# Density of states at the Fermi level, mean nearest-neighbour distance and density of crystals that contain silicon

The 6 crystals that contain silicon in the table are listed with their density of states at the Fermi level, mean nearest-neighbour distance and density. These were obtained from calculations with PBE+D3(BJ) in GPAW. Unlike the other columns, the mean atomic mass is fixed by the chemical formula.

\begin{tabular}{lrrrrr}
\hline
crystal & structure & DOS at the Fermi level (states/eV per atom) & mean nearest-neighbour distance (Å) & density (g/cm³) & mean atomic mass (u) \\
\hline
SiPbAs2 & R3m & 0.15 & 2.4581 & 5.64 & 96.3 \\
MgSiN2 & P-6m2 & 0.69 & 1.8616 & 2.59 & 20.1 \\
ZnSiN2 & P-6m2 & 0.26 & 1.8132 & 4.38 & 30.4 \\
TiSiS2 & Pmm2 & 0.18 & 2.4474 & 3.53 & 35.0 \\
CdSiN2 & P-6m2 & 0.48 & 1.9469 & 4.92 & 42.1 \\
CdSiS3 & P3m1 & 0.31 & 2.4158 & 4.13 & 47.3 \\
\hline
\end{tabular}

The highest density of states at the Fermi level belongs to MgSiN2 (0.69 states/eV per atom), the lowest density of states at the Fermi level to SiPbAs2 (0.15 states/eV per atom). In most cases, a crystal whose density of states at the Fermi level is higher has a smaller mean nearest-neighbour distance. An exception: CdSiN2, with a higher density of states at the Fermi level than ZnSiN2 (0.48 states/eV per atom against 0.26 states/eV per atom), has a mean nearest-neighbour distance of 1.9469 Å, which is larger than the 1.8132 Å of ZnSiN2. For the 3 crystals that contain nitrogen, the density of states at the Fermi level averages 0.48 states/eV per atom, compared with 0.21 states/eV per atom for all others.